This table holds calculated elastic constant C13, bulk modulus, longitudinal speed of sound and elastic constant C11 for 11 crystals of space group P6_3/mmc. The calculations used PBEsol and were run in the unnamed code.

| crystal | C13 (GPa) | bulk modulus (GPa) | longitudinal speed of sound (km/s) | C11 (GPa) |
|---|---|---|---|---|
| ZnMoN2 | 137.42 | 275.65 | 7.247 | 530.4 |
| V4SiC3 | 167.44 | 258.29 | 9.179 | 452.1 |
| Ti3SiC2 | 109.49 | 196.61 | 9.284 | 386.1 |
| Ta2Al3Rh | 127.72 | 187.94 | 5.774 | 322.9 |
| Nb2Al3Ni | 106.00 | 167.81 | 7.188 | 316.8 |
| BaTiO3 | 87.08 | 155.09 | 6.650 | 273.9 |
| HfTiSi | 82.87 | 147.84 | 5.485 | 270.8 |
| InCuO2 | 109.15 | 134.69 | 5.361 | 178.3 |
| SrCuN | 57.21 | 96.67 | 5.135 | 174.1 |
| Ba2Mn2As2O | 29.86 | 54.76 | 4.141 | 99.1 |
| BaAgBi | 20.90 | 39.57 | 3.038 | 94.1 |

There is no exception here. The elastic constant C11 rises strictly with the bulk modulus. ZnMoN2 and BaAgBi mark the two ends of the bulk modulus range. The value is 275.65 GPa for ZnMoN2 and 39.57 GPa for BaAgBi.